Mean nearest-neighbour distance and surface energy across a set of films with (100) faces that contain molybdenum

For this exercise we calculated the mean nearest-neighbour distance and surface energy of 7 films with (100) faces that contain molybdenum with PET-MAD-S 1.6, using UPET 0.3.1, and collected the results in the table.

```
crystal         crystal structure    film  mean nearest-neighbour distance (Å)  surface energy (J/m²)
W2Mo3(100)                   C2/m  12.8 Å                               2.6266                   3.28
WMo3C4(100)                  Imm2   4.3 Å                               2.0682                   3.62
TaWMo(100)                   Fmm2   6.3 Å                               2.6161                   3.59
Ti2Mo3(100)                  C2/m  12.7 Å                               2.6120                   2.59
MoSiGe(100)                  I4mm   9.8 Å                               2.5850                   2.39
Al6CuIrMo(100)               I4mm   8.0 Å                               2.4889                   1.35
MoGe2(100)                   Pnma   6.3 Å                               2.5771                   1.72
```

Of the crystals in the table, WMo3C4(100) has the highest surface energy, 3.62 J/m², and Al6CuIrMo(100) has the lowest, 1.35 J/m². In this table the surface energy and the mean nearest-neighbour distance show no clear relation to each other. Averaged over the 3 crystals that contain tungsten, the surface energy is 3.50 J/m². For the remaining crystals the average is 2.01 J/m². With a surface energy of 3.62 J/m² and 3.59 J/m², WMo3C4(100) and TaWMo(100) are almost alike in this respect. Their mean nearest-neighbour distance is not: 2.0682 Å against 2.6161 Å.